The table below gives the substitution energy, maximum atomic spin moment and change in volume per atom of 12 manganese-doped crystals, as calculated with r2SCAN in the unnamed plane-wave code.

<table>
<tr><th>crystal</th><th>crystal structure</th><th>defect</th><th>substitution energy (eV)</th><th>max. spin moment of an atom (μB)</th><th>change in volume (%)</th></tr>
<tr><td>Si2N2O</td><td>Cmc2_1</td><td>Mn-doped, cell of 40 atoms</td><td>4.2</td><td>2.459</td><td>0.9</td></tr>
<tr><td>SiGe4</td><td>I-4m2</td><td>Mn-doped, cell of 30 atoms</td><td>1.4</td><td>3.624</td><td>0.8</td></tr>
<tr><td>ZnS</td><td>zinc blende</td><td>Mn-doped, cell of 32 atoms</td><td>-0.2</td><td>4.324</td><td>0.7</td></tr>
<tr><td>ZnTe</td><td>zinc blende</td><td>Mn-doped, cell of 32 atoms</td><td>0.0</td><td>4.482</td><td>0.7</td></tr>
<tr><td>GaN</td><td>zinc blende</td><td>Mn-doped, cell of 32 atoms</td><td>1.5</td><td>3.475</td><td>0.4</td></tr>
<tr><td>Ge3N4</td><td>P6_3/m</td><td>Mn-doped, cell of 42 atoms</td><td>1.0</td><td>2.505</td><td>0.2</td></tr>
<tr><td>MgSe</td><td>zinc blende</td><td>Mn-doped, cell of 54 atoms</td><td>1.1</td><td>4.468</td><td>-0.1</td></tr>
<tr><td>Au5Sn</td><td>R32</td><td>Mn-doped, cell of 24 atoms</td><td>-0.6</td><td>4.438</td><td>-0.3</td></tr>
<tr><td>Co3Mo</td><td>P6_3/mmc</td><td>Mn-doped, cell of 24 atoms</td><td>0.2</td><td>3.453</td><td>-0.7</td></tr>
<tr><td>HgTe</td><td>zinc blende</td><td>Mn-doped, cell of 32 atoms</td><td>-0.8</td><td>4.484</td><td>-0.8</td></tr>
<tr><td>TaRuSb</td><td>half-Heusler</td><td>Mn-doped, cell of 24 atoms</td><td>1.5</td><td>1.453</td><td>-0.8</td></tr>
<tr><td>In2Si2O7</td><td>C2/m</td><td>Mn-doped, cell of 33 atoms</td><td>0.1</td><td>3.512</td><td>-1.8</td></tr>
</table>

Of the crystals in the table, Mn-doped HgTe has the largest maximum atomic spin moment, at 4.484 μB, and Mn-doped TaRuSb the smallest, at 1.453 μB. Crystals with a higher substitution energy tend, on the whole, to have a smaller maximum atomic spin moment. Compare Mn-doped SiGe4 and Mn-doped Co3Mo: the substitution energy is higher for Mn-doped SiGe4 (1.4 eV against 0.2 eV), whereas the maximum atomic spin moment of Mn-doped SiGe4 is larger (3.624 μB against 3.453 μB). This does not follow the tendency. Another departure concerns Mn-doped MgSe and Mn-doped In2Si2O7. Although Mn-doped MgSe possesses the higher substitution energy of the two, 1.1 eV as opposed to 0.1 eV, its maximum atomic spin moment of 4.468 μB is larger than that of Mn-doped In2Si2O7, which is 3.512 μB.

The energies given here are for neutral defects and assume exchange of atoms with the pure elements.